# Computed band gap on the k-point mesh, lattice parameter a and maximum atomic spin moment for a set of crystals of space group Fm-3m that contain oxygen

Listed in the table are the band gap on the k-point mesh, lattice parameter a and maximum atomic spin moment of 10 crystals of space group Fm-3m that contain oxygen, computed with PBE+U using the VASP 6.6.1 code. Zero stands for any gap under 0.1 eV. The column with the mean atomic mass follows from the formula alone, not from the calculations.

| crystal | gap on the k-point mesh (eV) | a (Å) | mean atomic mass (u) | max. spin moment of an atom (μB) |
|---|---|---|---|---|
| Sr2NbNiO6 | 0.00 | 7.98 | 42.28 | 1.51 |
| Ba2FeMoO6 | 0.00 | 8.13 | 52.24 | 4.16 |
| CaMn6O8 | 0.00 | 9.67 | 33.18 | 4.27 |
| Sr2VWO6 | 0.91 | 8.07 | 50.60 | 2.45 |
| Ba2VGaO6 | 1.66 | 7.98 | 49.13 | 0.00 |
| Ba2ZrMnO6 | 1.69 | 8.15 | 51.68 | 3.09 |
| Ti3MnO4F6 | 2.64 | 10.32 | 26.89 | 4.70 |
| Ba2MnWO6 | 2.86 | 8.32 | 60.94 | 4.60 |
| Zr3MnO4F6 | 3.36 | 10.86 | 36.19 | 4.71 |
| Hf3MnO4F6 | 3.54 | 10.77 | 54.89 | 4.71 |

For Ti3MnO4F6 2.64 eV, Zr3MnO4F6 3.36 eV, Hf3MnO4F6 3.54 eV, where one element is replaced by the next one down the same group, the band gap on the k-point mesh goes up at each step. A larger maximum atomic spin moment and a larger band gap on the k-point mesh tend to go together in these crystals, even if not every crystal fits the pattern.

Look at Ba2FeMoO6 and Ba2VGaO6 to see that the rule is not strict: Ba2FeMoO6 has a larger maximum atomic spin moment (4.16 μB against 0.00 μB), but a smaller band gap on the k-point mesh (0.00 eV against 1.66 eV). If we separate out the 3 crystals that contain fluorine, their band gap on the k-point mesh averages 3.18 eV, against 1.02 eV for the others.